Using PySCF with LDA, we calculated the densities of states near the Fermi level of 7 crystals of space group P3m1, and the results are collected in the table. All crystal structures had been relaxed with PBE+D3(BJ) before these calculations. Unlike the other columns, the mean atomic mass comes directly from the formula, not from calculation.

```
crystal,DOS within 0.2 eV of the Fermi level (states/eV per atom),mean atomic mass (u)
Nb2TeSeS2,1.005,76
Nb2TeSe3,0.965,92
TaWSe3S,0.434,106
TaMoSeS3,0.423,75
ReMoTe2S2,0.412,100
Pt2TeSe2S,0.260,118
Pt3Se5S,0.217,112
```

Sorting by density of states near the Fermi level shows a tendency: the higher the density of states near the Fermi level, the lower the mean atomic mass, with some departures. Consider Nb2TeSe3 and TaMoSeS3. Although the density of states near the Fermi level of Nb2TeSe3 is higher (0.965 states/eV per atom against 0.423 states/eV per atom), its mean atomic mass is higher: 92 u against 75 u. Splitting the table, the 4 crystals that contain tellurium average 0.660 states/eV per atom in density of states near the Fermi level, while the others average 0.358 states/eV per atom. Nb2TeSeS2 has the highest density of states near the Fermi level in the table, at 1.005 states/eV per atom, and Pt3Se5S the lowest, at 0.217 states/eV per atom.